We calculated the band gaps of 11 crystals that contain aluminium. The calculations used PBE and were run in SIESTA 5.4.2. Before these calculations, the structures had been relaxed with PBEsol. The mean atomic mass is not a result of the calculations. It follows from the formula.

| crystal | structure | mean atomic mass (u) | band gap (eV) |
|---|---|---|---|
| TiTaAl2 | Pmmm | 70.70 | 0.0 |
| AlGa3As2N2 | Pm | 51.75 | 0.0 |
| AlNi6Pd | P4/mmm | 60.70 | 0.0 |
| AlRuBi2O6 | P4/mmm | 64.20 | 0.0 |
| AlIn5Pt3 | P3m1 | 131.81 | 0.0 |
| YSc2AlN4 | P2/m | 32.73 | 0.2 |
| GaAlP2 | P-4m2 | 39.66 | 1.6 |
| YAl6GaN8 | C2/m | 27.04 | 2.7 |
| TaAlO4 | C2/c | 45.32 | 3.3 |
| Sc2Al2SiO8 | C2/m | 23.07 | 3.8 |
| AlN | rock salt | 20.49 | 4.6 |

In general, a larger band gap goes with a lower mean atomic mass. An exception to the trend: TaAlO4 has a larger band gap than YSc2AlN4 (3.3 eV against 0.2 eV), but a higher mean atomic mass (45.32 u against 32.73 u).